### Calculated Debye temperature and volume per atom for crystals of four elements

This table covers Debye temperature and volume per atom for 11 crystals of four elements. The numbers come from calculations. They were run in UPET with PET-OMAD-S+D3(BJ).

| crystal | elastic Debye temperature (K) | volume per atom (Å³) |
|---|---|---|
| Cs4Pb4BrCl11 (Pm) | 146.0 | 30.87 |
| Cd6TeSe3S2 (P3m1) | 175.7 | 27.01 |
| In6SbAs4P (Pm) | 225.6 | 27.82 |
| AlIn2SbAs2 (Imm2) | 239.6 | 27.49 |
| Na4VInO6 (Cm) | 340.4 | 14.29 |
| Al5GaAs2P4 (Cm) | 422.0 | 20.63 |
| AlGaPN (P3m1) | 490.4 | 14.64 |
| Mg3Zn3Al4N8 (C2) | 610.8 | 10.83 |
| Mg4Si3SnN8 (P3m1) | 668.6 | 11.33 |
| AlB5P3N3 (Cm) | 735.2 | 11.67 |
| ScAl2GaN4 (R-3m) | 916.6 | 9.09 |

There is an inverse trend here. Where the volume per atom is larger, the Debye temperature is mostly lower. Not every pair fits. AlB5P3N3 has the larger volume per atom, 11.67 Å³ compared with 10.83 Å³ for Mg3Zn3Al4N8. Its Debye temperature, 735.2 K, is higher than the 610.8 K of Mg3Zn3Al4N8. Group the crystals by whether they contain nitrogen. The 5 that do average 11.51 Å³ in volume per atom. The others average 24.68 Å³.